Calculated density, volume per atom and formation energy for crystals of three elements

Using the unnamed code with PBE, we computed the density, volume per atom and formation energy of 9 crystals of three elements. The table summarizes the results. Unlike the other columns, the mean atomic mass follows directly from the formula.

\begin{tabular}{lrrrr}
\hline
crystal & density (g/cm³) & mean atomic mass (u) & volume per atom (Å³) & formation energy (eV/atom) \\
\hline
Ta3AlCo8 (R3m) & 11.560 & 86.8 & 12.46 & -0.237 \\
TiCo6Ge6 (P6/mmm) & 8.232 & 64.4 & 12.99 & -0.279 \\
Zr4Co7Ge6 (Im-3m) & 8.230 & 71.4 & 14.40 & -0.609 \\
GeSn2C (R3m) & 5.849 & 80.5 & 22.86 & 0.649 \\
Si3Ge10Sn3 (Imm2) & 4.772 & 72.9 & 25.37 & 0.055 \\
SrEuS2 (P4/mmm) & 4.749 & 75.9 & 26.55 & -2.162 \\
Y5Si3C (P6\_3/mcm) & 4.514 & 60.1 & 22.10 & -0.659 \\
Cs2SnF6 (P-3m1) & 4.404 & 55.4 & 20.88 & -2.757 \\
Li5In3O4 (P2) & 3.761 & 36.9 & 16.31 & -1.295 \\
\hline
\end{tabular}

- Of all entries, GeSn2C has the highest formation energy, at 0.649 eV/atom, and Cs2SnF6 the lowest, at −2.757 eV/atom.
- Broadly, a higher density goes with a higher formation energy in this set.
- Compare Ta3AlCo8 and GeSn2C: Ta3AlCo8 has the higher density, 11.560 g/cm³ against 5.849 g/cm³, yet its formation energy of −0.237 eV/atom is lower than the 0.649 eV/atom found for GeSn2C.
- Taken as a group, the 4 crystals that contain germanium have a mean formation energy of −0.046 eV/atom, while the others have one of −1.422 eV/atom.